**How crystals that contain tin compare in density and volume per atom**

The table below lists the density and volume per atom of 7 crystals that contain tin, all calculated with PBEsol in VASP 6.6.1.

\begin{tabular}{lrr}
\hline
crystal & density (g/cm³) & volume per atom (Å³) \\
\hline
K2SnPbO4 (P-6m2) & 4.889 & 19.9 \\
Si3Ge5Sn4 (Cm) & 4.971 & 25.7 \\
V2SiSnO8 (Imm2) & 5.300 & 9.8 \\
Ge2SnSe3 (I4/mmm) & 5.962 & 23.2 \\
Sn2TeSe (Cm) & 6.401 & 28.8 \\
Ba3HfSnO7 (I4mm) & 7.313 & 15.5 \\
Ag2PdSn (Pmmn) & 10.663 & 17.2 \\
\hline
\end{tabular}

Of all the crystals here, Ag2PdSn has the highest density (10.663 g/cm³) and K2SnPbO4 the lowest (4.889 g/cm³). Sorting the crystals by volume per atom does not bring any clear order to their densities. Density follows from two numbers: the mean atomic mass divided by the volume per atom. With the mass in u and the volume in Å³, multiplying by 1.6605 gives the density in g/cm³.